For each of 18 point defects in crystals that contain germanium, change in volume per atom and distance to the site's neighbours are given. These were obtained with MACE-MPA-0, run in MACE.

```
crystal	crystal structure	defect	change in volume (%)	mean distance to neighbours (Å)
SiGeO4	Cmmm	Ti-doped, −2.25% biaxial strain in the (001) plane, cell of 24 atoms	0.47	1.908
Si2GeC	P6_3mc	25% Ga	5.20	2.046
Ti3GeO8	P2/m	6.25% H	0.61	2.074
Ge2SiN4	I-42d	In-doped, cell of 28 atoms	2.80	2.125
In2Ge2O7	Fd-3m	Pb-doped, cell of 44 atoms	1.63	2.296
Si7Ge	P-42m	P-doped, +2.4% biaxial strain in the (001) plane, cell of 32 atoms	-0.60	2.380
Si2Ge	P3m1	In-doped, cell of 24 atoms	2.42	2.544
Mn3Ge	Cu3Au type	12.5% Si	-1.02	2.550
Al6Ge5	R-3c	P-doped, cell of 66 atoms	-0.48	2.569
SiGe	Imm2	S-doped, cell of 32 atoms	-1.14	2.617
WSiGe	P4/mmm	12.5% Zn	0.71	2.686
SiGeSn	Cm	Sb-doped, cell of 24 atoms	0.25	2.696
MnAlGe	P4/nmm	25% Sn	5.22	2.729
WMoSi2Ge2	Amm2	25% Hf	1.81	2.741
TaGe2	P6_222	5.56% Zn	-0.19	2.785
GeSn	P3m1	25% Bi	4.27	2.812
Mo4Si3Ge5	Pm	20% As	0.12	2.823
Ta6SiGe	Pm-3	In-doped, cell of 32 atoms	1.52	2.956
```

The largest distance to the site's neighbours is found for In-doped Ta6SiGe (2.956 Å), the smallest for Ti-doped SiGeO4 (1.908 Å). In this table, the change in volume per atom does not follow the distance to the site's neighbours in any clear way.